We calculate the formation energy and density of states near the Fermi level of 10 crystals that contain ruthenium with PBEsol, using VASP, and collect the results below. The mean atomic mass does not come from the calculations. It follows directly from the formula.

| crystal | structure | mean atomic mass (u) | formation energy (eV/atom) | DOS within 0.2 eV of the Fermi level (states/eV per atom) |
|---|---|---|---|---|
| SrPtRu | Imma | 127.9 | -0.251 | 0.712 |
| RhRu5 | R32 | 101.4 | 0.000 | 0.876 |
| RuWN | P4/nmm | 99.6 | -0.147 | 0.693 |
| IrRuSiGe | Pmn2_1 | 98.5 | -0.500 | 0.313 |
| LaCd2Ru2B | P4/mmm | 96.1 | -0.125 | 0.667 |
| LaRuSi | P4/nmm | 89.4 | -0.804 | 0.723 |
| AlRu2Mo3 | P4/mmm | 86.2 | -0.033 | 0.744 |
| Ti3Ru4 | I4/mmm | 78.3 | -0.240 | 1.028 |
| Al5CuRu2 | Pmm2 | 50.1 | -0.422 | 0.285 |
| CuRuBC | Amm2 | 46.9 | 0.404 | 0.445 |

The formation energy gives no useful indication of the density of states near the Fermi level here.